## Table of surface energy and mean nearest-neighbour distance for films with (11-20) faces

The table below lists the surface energy and mean nearest-neighbour distance of 16 films with (11-20) faces, all calculated with CHGNet 0.3.0 in the chgnet package.

```
crystal          crystal structure    film  surface energy (J/m²)  mean nearest-neighbour distance (Å)
GaAuTeS(11-20)                 R3m   8.5 Å                 -0.127                                2.403
CuCl(11-20)               wurtzite   3.8 Å                  0.003                                2.205
AlInP2(11-20)                  R3m   8.0 Å                  0.359                                2.393
Al5As3P2(11-20)                R3m   8.0 Å                  0.457                                2.384
CdO(11-20)                wurtzite   3.6 Å                  0.457                                2.247
CoPdO2(11-20)                 R-3m   8.6 Å                  0.613                                1.922
MgAlGaO4(11-20)                R3m   6.3 Å                  0.626                                1.866
CrSb(11-20)              NiAs type   8.0 Å                  0.678                                2.712
AuPd(11-20)                   R-3m   7.2 Å                  0.817                                2.765
AgRu(11-20)                   R-3m   6.8 Å                  1.071                                2.615
HfTaN2(11-20)                P-6m2   7.5 Å                  1.094                                2.142
BN(11-20)                 wurtzite  10.2 Å                  1.227                                1.523
LuYO3(11-20)                  P3m1   5.4 Å                  1.343                                2.132
CoPt(11-20)                   R-3m   5.3 Å                  1.363                                2.484
Ti2SnC(11-20)             P6_3/mmc   7.9 Å                  1.409                                2.283
LiAlO2(11-20)                 R-3m   4.2 Å                  1.623                                1.871
```

I don't see any clear relation between mean nearest-neighbour distance and surface energy in this table. The surface energy runs from -0.127 J/m² for GaAuTeS(11-20) up to 1.623 J/m² for LiAlO2(11-20). With mean nearest-neighbour distance values of 2.247 Å and 2.283 Å, CdO(11-20) and Ti2SnC(11-20) are almost level. Their surface energy is not, at 0.457 J/m² for CdO(11-20) and 1.409 J/m² for Ti2SnC(11-20).